### Comparison of distance to the site's neighbours, substitution energy and change in volume per atom across point defects in crystals that contain silicon

Calculations with PET-OMat-S in UPET were carried out for 9 point defects in crystals that contain silicon, and the resulting distance to the site's neighbours, substitution energy and change in volume per atom are tabulated below.

```
crystal     crystal structure                      defect  mean distance to neighbours (Å)  substitution energy (eV)  change in volume (%)
SiO2                     P2_1  Sb-doped, cell of 36 atoms                             1.99                       6.0                  3.09
NbSiC2                 P6_3mc  Sb-doped, cell of 32 atoms                             2.17                       2.7                  0.76
SiGe                       Cm  Ga-doped, cell of 32 atoms                             2.45                       0.1                  0.60
CoPdIr2Si8               Cmmm  Pt-doped, cell of 24 atoms                             2.51                       0.1                  0.40
IrSi                     Pnma  As-doped, cell of 32 atoms                             2.63                       1.0                  1.04
CoSi                    P2_13  In-doped, cell of 32 atoms                             2.65                       2.5                  2.92
ReSi                    P2_13  Ru-doped, cell of 32 atoms                             2.74                      -0.6                 -0.20
PdPt3Si2                 C222  Au-doped, cell of 24 atoms                             2.75                       1.2                  1.05
Mo5Si3               P6_3/mcm  Nb-doped, cell of 32 atoms                             2.96                      -0.6                  0.58
```

At one end of the range lies Sb-doped SiO2, whose change in volume per atom of 3.09 % is the largest in the table. At the other end lies Ru-doped ReSi, with -0.20 %. As a rule, though not without exceptions, the substitution energy is higher for those crystals whose change in volume per atom is larger. Exceptions do occur. For Au-doped PdPt3Si2, a change in volume per atom of 1.05 % is found together with a substitution energy of 1.2 eV, and for Sb-doped NbSiC2, a change in volume per atom of 0.76 % together with a substitution energy of 2.7 eV. Thus Au-doped PdPt3Si2 has the larger change in volume per atom, but its substitution energy is lower.

Each defect is neutral, and its energy is calculated for atoms exchanged with the pure elements.